Below we give the band gaps for 11 crystals that contain indium, as calculated with WC in SIESTA. The geometries stem from an earlier relaxation at the PBEsol level. The mean atomic mass does not come from the calculations but follows directly from the formula.

```
crystal,mean atomic mass (u),band gap (eV)
InCuW2O8 (C2/c),56,0.73
In7As2P5 (R3m),79,0.24
AlGaInN3 (Cm),42,1.37
CsKInAgCl6 (F-43m),61,0.83
YInN2 (I4_1/amd),58,1.29
MgGaInO4 (R3m),39,2.02
GaIn2As3 (P3m1),87,0.00
AlGa2In3Sb6 (Cm),103,0.00
In4Ag (I4_1/a),113,0.00
YSc2InN4 (P2/m),44,0.68
Al3Ga2InP6 (P31m),43,1.45
```

The mean atomic mass and the band gap run in opposite directions: where the mean atomic mass is higher, the band gap is usually smaller. CsKInAgCl6 and YSc2InN4 illustrate a departure: the mean atomic mass is 61 u for CsKInAgCl6 and 44 u for YSc2InN4, but the band gap of CsKInAgCl6 (0.83 eV) is larger than that of YSc2InN4 (0.68 eV).

The band gaps here follow WC, which usually gives smaller values than measurement.